## Data set of crystals that contain iron: Poisson's ratio, elastic constant C11, density and elastic constant C44

The Poisson's ratio, elastic constant C11, density and elastic constant C44 listed here for 9 crystals that contain iron are calculated values. We obtained them with MACE-MPA-0 in MACE.

```
crystal      structure  Poisson's ratio  C11 (GPa)  density (g/cm³)  C44 (GPa)
Mn3FeGe4            R3             0.23      203.5              7.9      71.40
MnFe2Ni         P4/mmm             0.25      306.8              8.4     130.60
Fe2SiGe          P-6m2             0.26      289.9              6.5      82.33
Mn2FeNi         P4/mmm             0.29      166.3              7.8     130.44
Fe4Ni             R-3m             0.30      308.2              8.0      66.77
FeRuBi2O6           R3             0.33      172.9              8.6      45.59
In2Fe4Co          R-3m             0.33      233.5              8.5      42.69
Fe3Au       Cu3Au type             0.34      207.2             11.2      90.89
Mn2CdFe4Pb        R-3m             0.39      183.6              9.4      27.03
```

The Poisson's ratio ranges from 0.23 for Mn3FeGe4 to 0.39 for Mn2CdFe4Pb. As a rule, the density is higher where the Poisson's ratio is higher. This is a tendency, not a strict law.

Compare Fe2SiGe with Mn3FeGe4. Although Fe2SiGe has the higher Poisson's ratio (0.26, against 0.23), its density of 6.5 g/cm³ is lower than the 7.9 g/cm³ of Mn3FeGe4. Likewise, the Poisson's ratio of Mn2FeNi (0.29) is higher than the Poisson's ratio of MnFe2Ni (0.25), whereas the density of Mn2FeNi (7.8 g/cm³) is lower than that of MnFe2Ni (8.4 g/cm³).